Computed band gap, electron affinity and ionisation energy of films that contain oxygen

The band gap, electron affinity and ionisation energy of 9 films that contain oxygen, calculated at the TPSS level with VASP, are listed in the table. The geometries used here were obtained from an earlier relaxation with r2SCAN.

| crystal | crystal structure | film | band gap (eV) | electron affinity (eV) | ionisation energy (eV) |
|---|---|---|---|---|---|
| Cs2O(11-20) | R-3m | 12.4 Å | 0.97 | 1.051 | 2.016 |
| RbO(100) | Immm | 10.4 Å | 1.09 | 0.904 | 1.998 |
| SnO2(110) | rutile | 6.8 Å | 1.40 | 6.377 | 7.779 |
| ZnO(110) | zinc blende | 8.0 Å | 1.32 | 4.486 | 5.801 |
| In2O3(0001) | R-3c | 9.7 Å | 1.53 | 4.734 | 6.261 |
| ThSO(100) | P4/nmm | 9.8 Å | 1.97 | 2.908 | 4.880 |
| SiGeO4(100) | Cmmm | 6.1 Å | 3.60 | 4.652 | 8.248 |
| SiO2(0001) | P3_221 | 9.1 Å | 4.07 | 4.338 | 8.408 |
| GeO2(101) | rutile | 9.7 Å | 1.84 | 5.559 | 7.402 |

The largest band gap is found for SiO2(0001) (4.07 eV), the smallest for Cs2O(11-20) (0.97 eV). As a general tendency, crystals whose ionisation energy is higher also have a larger band gap. One counterexample is found in SnO2(110), whose ionisation energy is higher than that of ThSO(100) (7.779 eV against 4.880 eV) while its band gap is smaller (1.40 eV against 1.97 eV).